### Computed degree of spin polarisation near the Fermi level and maximum atomic spin moment of selected crystals of four elements

This table holds calculated degree of spin polarisation near the Fermi level and maximum atomic spin moment for 9 crystals of four elements. The calculations used r2SCAN+rVV10 as implemented in VASP 6.6.1. Structures: relaxed with LDA before these calculations. Mean atomic mass: from the formula, not computed.

| crystal | mean atomic mass (u) | degree of spin polarisation (%) | max. spin moment of an atom (μB) |
|---|---|---|---|
| CaVPbO4 (I4mm) | 51.7 | 95.59 | 1.0 |
| BaCaVO4 (I4mm) | 41.8 | 91.74 | 1.0 |
| SrCaVO4 (I4mm) | 34.7 | 87.91 | 0.9 |
| TiMnPb2O6 (P4/mmm) | 61.3 | 70.25 | 2.8 |
| Fe3CoNiPd (Amm2) | 65.3 | 65.86 | 3.0 |
| MnFeCo3Pd3 (Pmmm) | 75.9 | 55.88 | 3.5 |
| MnFeCo3Ni3 (Pmmm) | 58.0 | 49.67 | 3.1 |
| MnFeCo3Pt3 (Pmmm) | 109.1 | 37.27 | 3.4 |
| Hf2NbCr2N5 (R3m) | 62.4 | 2.59 | 2.5 |

CaVPbO4 has the highest degree of spin polarisation near the Fermi level in the table (95.59 %), and Hf2NbCr2N5 has the lowest degree of spin polarisation near the Fermi level (2.59 %). A higher mean atomic mass mostly goes with a lower degree of spin polarisation near the Fermi level in this table.

CaVPbO4 has a higher mean atomic mass than SrCaVO4 (51.7 u against 34.7 u). Its degree of spin polarisation near the Fermi level is nevertheless higher: 95.59 % against 87.91 %. TiMnPb2O6 and Hf2NbCr2N5 have nearly the same mean atomic mass (61.3 u and 62.4 u) but clearly different degree of spin polarisation near the Fermi level (70.25 % and 2.59 %). The 3 crystals that contain calcium have a mean degree of spin polarisation near the Fermi level of 91.75 %, the others one of 46.92 %.